Using UPET with PET-OMAD-S, we obtained the density, Young's modulus and maximum zone-centre phonon frequency without LO shift of 9 crystals of space group Pmm2, listed in the table below. Unlike the other columns, the mean atomic mass comes from the formula and not from the calculations.

| crystal | density (g/cm³) | Young's modulus (GPa) | mean atomic mass (u) | max. phonon at Γ, no LO shift (cm⁻¹) |
|---|---|---|---|---|
| Ge5C7 | 5.709 | 242.3 | 37 | 952.2 |
| PtRuW2 | 18.660 | 354.8 | 166 | 203.1 |
| TiTaGe2 | 9.725 | 170.3 | 94 | 320.2 |
| Ti2NbAl5 | 4.263 | 177.7 | 40 | 351.3 |
| Al7GaAs4P4 | 3.278 | 99.1 | 43 | 410.8 |
| Cd2Hg2Te2SeS | 6.770 | 34.4 | 124 | 265.5 |
| LiScTeS | 4.046 | 82.0 | 53 | 408.8 |
| MgZn5Te6 | 5.358 | 53.1 | 93 | 268.4 |
| AgPtMo2 | 13.488 | 263.0 | 124 | 238.1 |

In most pairs of crystals, the one with the higher maximum zone-centre phonon frequency without LO shift has the lower mean atomic mass. Compare TiTaGe2 and MgZn5Te6: the maximum zone-centre phonon frequency without LO shift is 320.2 cm⁻¹ for TiTaGe2 and 268.4 cm⁻¹ for MgZn5Te6, while the mean atomic mass is 94 u and 93 u. Against the tendency, the mean atomic mass of TiTaGe2 is higher.